## Computed values for crystals of space group P3m1 that contain sulfur: longitudinal speed of sound, transverse speed of sound, elastic constant C44 and lattice parameter a

For 10 crystals of space group P3m1 that contain sulfur we have calculated the longitudinal speed of sound, transverse speed of sound, elastic constant C44 and lattice parameter a with PET-OMAD-S+D3(BJ), using UPET, and the results are collected in the following table.

| crystal | longitudinal speed of sound (km/s) | transverse speed of sound (km/s) | C44 (GPa) | a (Å) |
|---|---|---|---|---|
| Mg2ZnCdS4 | 5.11 | 2.309 | 14.91 | 3.9323 |
| CdZnS2 | 4.62 | 2.175 | 18.68 | 3.8922 |
| Mg6TeSe3S2 | 4.57 | 1.982 | 10.93 | 4.1426 |
| MgBeHgS3 | 4.54 | 2.096 | 17.74 | 3.7906 |
| MgZnHgS3 | 4.31 | 1.965 | 16.55 | 3.9335 |
| Zn3Te2S | 4.13 | 2.150 | 21.80 | 4.0817 |
| Mg3Te2S | 4.08 | 1.827 | 9.48 | 4.2959 |
| Zn2Cd4Se3S3 | 4.05 | 1.855 | 15.73 | 4.0404 |
| Cd6TeSe3S2 | 3.63 | 1.568 | 12.17 | 4.2366 |
| Cd3Te2S | 3.44 | 1.559 | 11.83 | 4.3713 |

The lattice parameter a tends to run against the transverse speed of sound. Crystals whose transverse speed of sound is higher mostly show a smaller lattice parameter a, though not in every case. Compare Mg2ZnCdS4 with MgBeHgS3. The transverse speed of sound is 2.309 km/s for Mg2ZnCdS4 and 2.096 km/s for MgBeHgS3, so that of Mg2ZnCdS4 is higher. Even so, the lattice parameter a of Mg2ZnCdS4, 3.9323 Å, is larger than that of MgBeHgS3, 3.7906 Å. Mg6TeSe3S2 and Zn2Cd4Se3S3 also do not follow the tendency. With 1.982 km/s, the transverse speed of sound of Mg6TeSe3S2 is higher than the 1.855 km/s of Zn2Cd4Se3S3, while the lattice parameter a of Mg6TeSe3S2, 4.1426 Å, is larger than that of Zn2Cd4Se3S3, 4.0404 Å. The largest lattice parameter a in the table belongs to Cd3Te2S (4.3713 Å), the smallest to MgBeHgS3 (3.7906 Å).